## Computed mean nearest-neighbour distance and density of states near the Fermi level of crystals that contain carbon

Here we turn to 12 crystals that contain carbon. Their mean nearest-neighbour distance and density of states near the Fermi level, as listed in the table, come from calculations with LDA performed in ABINIT.

```
crystal  structure  mean nearest-neighbour distance (Å)  DOS within 0.2 eV of the Fermi level (states/eV per atom)
Si7C         P-4m2                               2.1938                                                      0.054
HfTiC2      P4/mmm                               2.2100                                                      0.150
ZrMoC2       P-6m2                               2.1927                                                      0.197
Ta2C     CdI2 type                               2.1613                                                      0.242
Zr2CN         R-3m                               2.2922                                                      0.251
ZrTaC2        R-3m                               2.2373                                                      0.280
TiTaC2        R-3m                               2.1639                                                      0.287
TiTaC2      P4/mmm                               2.1648                                                      0.289
CrC        WC type                               2.0060                                                      0.303
TiNbC2      P4/mmm                               2.1707                                                      0.313
HfMoC2       P-3m1                               2.2304                                                      0.389
ZrVC2       P4/mmm                               2.1755                                                      0.460
```

In this set, knowing the density of states near the Fermi level of a crystal says little about its mean nearest-neighbour distance. The highest density of states near the Fermi level in the table, 0.460 states/eV per atom, belongs to ZrVC2, whereas Si7C has the lowest, 0.054 states/eV per atom.